What follows is a table of 12 films with (110) faces together with their ionisation energy, band gap and electron affinity. The values are not measured but calculated, using HSE06@PBE as implemented in GPAW. It should be said that the structures were not relaxed in these calculations but had been relaxed beforehand with PBE.

```
crystal,crystal structure,film,ionisation energy (eV),band gap (eV),electron affinity (eV)
Li5Zn7In2P7(110),–,"14 Å, In at the surface",4.240,1.38,2.9
RbAu(110),CsCl type,11.9 Å,3.750,1.19,2.6
ZnSe(110),zinc blende,14.2 Å,6.365,2.53,3.8
ZnS(110),zinc blende,3.8 Å,6.998,3.94,3.1
Lu2Si2O7(110),C2/m,15.9 Å,8.038,5.90,2.1
GaSb(110),–,"11 Å, Sb at the surface",4.765,0.94,3.8
Li2O(110),antifluorite,14.7 Å,6.156,4.86,1.3
ZrHfO4(110),I4_1/a,5.4 Å,6.673,4.77,1.9
Ca3BN3(110),P4/mmm,12.6 Å,3.510,1.73,1.8
SnO2(110),I-42d,6.2 Å,9.012,3.16,5.9
Na2Li4Te3(110),–,"8 Å, Li at the surface",5.512,2.80,2.7
AlN(110),zinc blende,7.8 Å,6.401,3.53,2.9
```

The largest band gap in the table belongs to Lu2Si2O7(110) and the smallest to GaSb(110), the two values being 5.90 eV and 0.94 eV. The band gap and the ionisation energy tend to go together: where the band gap is larger, the ionisation energy is mostly higher as well. A departure from this tendency is seen for Li2O(110) and SnO2(110). Of the two, Li2O(110) has the larger band gap, 4.86 eV compared with 3.16 eV, whereas its ionisation energy, 6.156 eV, is lower than the 9.012 eV of SnO2(110).